For 18 crystals of the Cu3Au type we calculated shear modulus and lattice parameter a with MACE-MPA-0, using MACE, and collected the results in the table.

| crystal | shear modulus (GPa) | a (Å) |
|---|---|---|
| Li3Cd | 10.4 | 4.1911 |
| Al3In | 14.9 | 4.2238 |
| La3Pb | 21.1 | 5.0755 |
| YTl3 | 21.7 | 4.7787 |
| Al3Ni | 33.7 | 3.8061 |
| TaHg3 | 38.4 | 4.3254 |
| YGa3 | 40.6 | 4.2835 |
| YNi3 | 56.9 | 3.8721 |
| AgPt3 | 58.5 | 3.9905 |
| TiZn3 | 62.5 | 3.9298 |
| GdPt3 | 68.7 | 4.1614 |
| Co3Ag | 73.4 | 3.6968 |
| Pd3Ir | 78.6 | 3.9104 |
| Ni3Cu | 81.4 | 3.5504 |
| Ni3Si | 96.8 | 3.5057 |
| NbRu3 | 98.3 | 3.9209 |
| Co3Ru | 112.2 | 3.6071 |
| Rh3Mo | 167.0 | 3.8623 |

- The lattice parameter a and the shear modulus tend to move in opposite directions: a larger lattice parameter a usually comes with a lower shear modulus.
- Compare GdPt3 with Al3Ni. With 4.1614 Å, GdPt3 has a larger lattice parameter a than Al3Ni (3.8061 Å), and still its shear modulus of 68.7 GPa is higher than that of Al3Ni, which is 33.7 GPa.
- The same happens for NbRu3 and Co3Ag. Although NbRu3 has the larger lattice parameter a of the two (3.9209 Å for NbRu3, 3.6968 Å for Co3Ag), its shear modulus is higher, with 98.3 GPa against 73.4 GPa for Co3Ag.
- No crystal here exceeds the shear modulus of Rh3Mo, which is 167.0 GPa, and none falls below that of Li3Cd, which is 10.4 GPa.